## Longitudinal speed of sound, elastic constant C44 and volume per atom in crystals of space group P3m1

The longitudinal speed of sound, elastic constant C44 and volume per atom of 15 crystals of space group P3m1 were calculated with PET-OMat-S in UPET 0.3.1 and are tabulated below.

```
crystal      longitudinal speed of sound (km/s)  C44 (GPa)  volume per atom (Å³)
AlIn2Sb2P                                 3.993      20.36                30.875
In2Ni2Pd                                  4.072      28.91                16.934
Zn2CdHgO4                                 4.307      19.36                14.862
Zn4Se3S                                   4.428      24.01                22.762
CoNiSn                                    4.453      15.07                13.840
TaWC                                      5.279     113.34                13.279
MgCdCo2O4                                 5.361      21.60                13.418
AlCo2Cu                                   5.663      58.22                11.991
Al2Co5Cu                                  5.966      77.49                11.758
Si4GeSn                                   5.979      40.56                23.261
TaW2CN2                                   6.314     159.82                10.684
ZrHf2TiC2N2                               6.397      96.47                11.743
NbCrN2                                    6.446      31.84                12.037
HfTiVN3                                   6.943     169.61                10.123
HfTi2CN2                                  7.560     171.83                10.582
```

Among these crystals the elastic constant C44 is highest for HfTi2CN2 (171.83 GPa) and lowest for CoNiSn (15.07 GPa). A larger volume per atom tends to go with a lower elastic constant C44. Si4GeSn departs from this: its volume per atom is larger than that of CoNiSn (23.261 Å³ against 13.840 Å³), yet its elastic constant C44 is higher (40.56 GPa against 15.07 GPa). A second deviation occurs between In2Ni2Pd and MgCdCo2O4, where the larger volume per atom belongs to In2Ni2Pd (16.934 Å³ against 13.418 Å³) but the elastic constant C44 of In2Ni2Pd, 28.91 GPa, is higher than that of MgCdCo2O4, 21.60 GPa. For the 3 crystals that contain hafnium, the mean elastic constant C44 is 145.97 GPa, against 50.88 GPa for the others.